# Table of shear moduli for crystals that contain iridium

Values of shear moduli for 12 crystals that contain iridium are given below. They were computed with MACE using MACE-MPA-0. The mean atomic mass listed for each crystal follows directly from its formula.

| crystal | structure | mean atomic mass (u) | shear modulus (GPa) |
|---|---|---|---|
| PtIrSi | half-Heusler | 138.5 | 85.8 |
| YCo3Ir2 | P6/mmm | 108.4 | 71.1 |
| Fe4NiPtIr2 | C2/m | 107.7 | 93.6 |
| Co2RhIr | R-3m | 103.2 | 137.5 |
| NiCu2Ir | Pmm2 | 94.5 | 65.8 |
| Co5NiIr2 | C2/m | 92.2 | 129.6 |
| Al6Ni2PtRh2Ir | I4mm | 72.7 | 72.9 |
| Ti6CuIr | Pm-3 | 67.9 | 39.2 |
| NbRhIr2O8 | Imm2 | 59.0 | 60.9 |
| NiIrRuSi6 | P3m1 | 57.8 | 23.2 |
| Co2PdIrSi8 | P2/m | 53.4 | 41.6 |
| Co2NiIrSi8 | C2/m | 49.5 | 52.2 |

Shear modulus and mean atomic mass tend to rise together across the table. Co5NiIr2 and YCo3Ir2 do not follow this tendency. The shear modulus of Co5NiIr2 is higher (129.6 GPa vs. 71.1 GPa), yet its mean atomic mass is lower than that of YCo3Ir2 (92.2 u vs. 108.4 u). The highest shear modulus in the table is that of Co2RhIr (137.5 GPa), the lowest that of NiIrRuSi6 (23.2 GPa). Not all of these crystals are necessarily makeable. The calculations do not address this, and some crystals exist only on paper.